# Table of densities of states near the Fermi level for crystals that contain tellurium

For 12 crystals that contain tellurium, the densities of states near the Fermi level were calculated with PBE using CP2K and are given below. The crystal structures were relaxed beforehand with PBEsol. The column with the mean atomic mass follows from the formula alone.

```
crystal    structure  mean atomic mass (u)  DOS within 0.2 eV of the Fermi level (states/eV per atom)
ScTe        wurtzite                  86.3                                                       1.69
Mg2CdWTe6      Fm-3m                 111.0                                                       0.99
Sc4Te        P-42_1c                  61.5                                                       0.95
Zr6FeTe2       P-62m                  95.4                                                       0.83
Rh3Te2          Cmcm                 112.8                                                       0.65
MnPtTe2         Imm2                 126.3                                                       0.55
In4Te        P-42_1c                 117.4                                                       0.51
Li2WSnTe6         R3                 108.2                                                       0.48
Ga4Te        P-42_1c                  81.3                                                       0.43
PtSnTe4         C2/m                 137.4                                                       0.42
SrMnTeO         Cmcm                  71.5                                                       0.29
TiPbTeO2        Pmm2                  82.9                                                       0.11
```

Within this set, knowing the density of states near the Fermi level of a crystal says little about its mean atomic mass. Among these crystals, the density of states near the Fermi level is highest for ScTe, at 1.69 states/eV per atom, and lowest for TiPbTeO2, at 0.11 states/eV per atom.

The calculations leave open whether all of these crystals can be made. Some of them have only been proposed on paper.